Here we report the maximum shift of a host atom and outward shift of the neighbours for 14 germanium vacancies, all calculated with PBEsol using GPAW.

```
crystal,crystal structure,defect,max. shift of a host atom (Å),mean outward shift of neighbours (Å)
Si7Ge3,R3m,"Ge vacancy (site 3 of 3), cell of 29 atoms",0.5,-0.39
FeCo2Ge,Heusler,"Ge vacancy, cell of 31 atoms",0.0,-0.04
Ge2SiN4,P2_1/m,"Ge vacancy (site 2 of 2), cell of 27 atoms",0.2,0.02
Si3Ge2Sn,Imm2,"Ge vacancy (next to 4 Si), cell of 29 atoms",2.4,-0.65
Si3Ge5,P3m1,"Ge vacancy (site 4 of 5), cell of 31 atoms",0.4,-0.26
GeSeS,–,"Ge vacancy, sheet, cell of 35 atoms",0.8,-0.12
SiGe2,P3m1,"Ge vacancy (site 7 of 8), cell of 47 atoms",0.4,-0.35
SiGe,Imm2,"Ge vacancy (next to 2 Ge and 2 Si), cell of 31 atoms",0.4,-0.32
Si3Ge,P3m1,"Ge vacancy (site 1 of 3), cell of 47 atoms",0.4,-0.34
SiGe7,P-4m2,"Ge vacancy (site 1 of 4), cell of 31 atoms",0.5,-0.38
SiGe3,P3m1,"Ge vacancy (site 2 of 6), cell of 31 atoms",0.3,-0.31
Si3Ge3N8,R3,"Ge vacancy, cell of 27 atoms",0.1,-0.02
Ge4Se3S,–,"Ge vacancy (next to 2 S and 3 Se), sheet, cell of 31 atoms",0.3,0.07
Si7Ge9,Pm,"Ge vacancy (site 5 of 9), cell of 31 atoms",0.4,-0.23
```

The table's largest outward shift of the neighbours belongs to the Ge vacancy in Ge4Se3S (0.07 Å), its smallest to the Ge vacancy in Si3Ge2Sn (-0.65 Å). As a rule, though not without exceptions, the outward shift of the neighbours is smaller where the maximum shift of a host atom is larger.

The Ge vacancy in GeSeS and the Ge vacancy in SiGe2 run against this tendency: the Ge vacancy in GeSeS has the larger maximum shift of a host atom (0.8 Å against 0.4 Å), yet its outward shift of the neighbours is larger (-0.12 Å against -0.35 Å). The 11 crystals that contain silicon have a mean outward shift of the neighbours of -0.29 Å. The others average -0.03 Å.